The values of volume per atom, density and band gap shown here for 8 crystals of space group Pm that contain lead were obtained from calculations with PBEsol, run in VASP. The mean atomic mass is not a result of the calculations, but follows directly from the chemical formula.

| crystal | volume per atom (Å³) | mean atomic mass (u) | density (g/cm³) | band gap (eV) |
|---|---|---|---|---|
| Si2Ge3SnPbC | 22.458 | 76.50 | 5.66 | 0.000 |
| SiGe2Sn4Pb | 30.200 | 106.92 | 5.88 | 0.000 |
| Si2PbN4 | 12.158 | 45.63 | 6.23 | 0.781 |
| GeSn2Pb | 33.300 | 129.31 | 6.45 | 0.000 |
| GeSnPb2Se2S2 | 25.561 | 103.48 | 6.72 | 0.000 |
| BaZr2PbO6 | 14.631 | 62.30 | 7.07 | 3.317 |
| BaTi2PbO6 | 12.580 | 53.63 | 7.08 | 1.887 |
| BaHf2PbO6 | 14.214 | 79.75 | 9.32 | 3.660 |

A steady increase in band gap appears in the series BaTi2PbO6 1.887 eV, BaZr2PbO6 3.317 eV, BaHf2PbO6 3.660 eV, in which only one element changes, each time to the next member of its group. On the whole, band gap and density rise together in this table: where the band gap is larger, the density is mostly higher too. The comparison of Si2PbN4 with GeSnPb2Se2S2 runs against the tendency: the band gap of Si2PbN4 is larger (0.781 eV against 0.000 eV), whereas its density is lower (6.23 g/cm³ against 6.72 g/cm³).